For this numerical experiment the densities of 7 crystals of three elements were calculated with MACE-MPA-0, using MACE, and the results are collected in the following table. Unlike the other columns, the mean atomic mass was not calculated but derived from the formula of each crystal.

```
crystal    structure  mean atomic mass (u)  density (g/cm³)
LaRhSn         P-62m                120.18              8.6
Ta4Ru2N3        C2/m                107.55             14.1
Ru3Pb2Se2       R-3m                125.08             10.2
TiZnPd2       P4/mmm                 81.52              9.0
Ni6Si2B        P-62m                 46.57              7.5
Li3PO4          Pnma                 14.47              2.3
CuSnO2          I4mm                 53.56              5.5
```

Crystals with a higher mean atomic mass tend to have a higher density as well, although the trend is not strict. One pair that departs from this trend is LaRhSn and Ta4Ru2N3. Although the mean atomic mass of LaRhSn is higher (120.18 u compared with 107.55 u), its density of 8.6 g/cm³ is lower than the 14.1 g/cm³ found for Ta4Ru2N3. The comparison of LaRhSn and Ta4Ru2N3 shows that heavier atoms do not by themselves mean a higher density. The atoms of LaRhSn take up more room, 23.319 Å³ against 12.698 Å³ per atom, and since density is mean atomic mass over volume per atom, this makes LaRhSn the less dense crystal. Of all the crystals listed, Ta4Ru2N3 shows the highest density (14.1 g/cm³) and Li3PO4 the lowest (2.3 g/cm³).